Table of elastic constant C33 and maximum zone-centre phonon frequency without LO shift for crystals that contain germanium

The table lists elastic constant C33 and maximum zone-centre phonon frequency without LO shift for 13 crystals that contain germanium. All values were calculated at the MACE-MPA-0 level with MACE.

| crystal | C33 (GPa) | max. phonon at Γ, no LO shift (cm⁻¹) |
|---|---|---|
| InAgGe2O6 (R-3) | 69.8 | 556 |
| PdGeO2 (P4/mmm) | 124.5 | 550 |
| Mn6GePbC2 (P4/mmm) | 223.8 | 541 |
| SiGe (P3m1) | 163.4 | 400 |
| W2Si3Ge (I4_1md) | 561.9 | 385 |
| Ti3Ir3Si2Ge (P-62m) | 264.4 | 374 |
| Zr2Ti2SiGe (P4mm) | 278.1 | 341 |
| Ru4SiGe (P-6m2) | 359.3 | 309 |
| ZrNiGe2 (P4/nmm) | 127.2 | 259 |
| SiGe2Pb3 (P3m1) | 61.7 | 252 |
| Ru2Ge3 (I4/mmm) | 279.5 | 219 |
| In2CdGeSb4 (I-42m) | 51.4 | 193 |
| Sr3GeSe (P3m1) | 22.9 | 180 |

There is no evident relation between maximum zone-centre phonon frequency without LO shift and elastic constant C33 among these crystals. Of all entries, InAgGe2O6 has the highest maximum zone-centre phonon frequency without LO shift, at 556 cm⁻¹, and Sr3GeSe the lowest, at 180 cm⁻¹.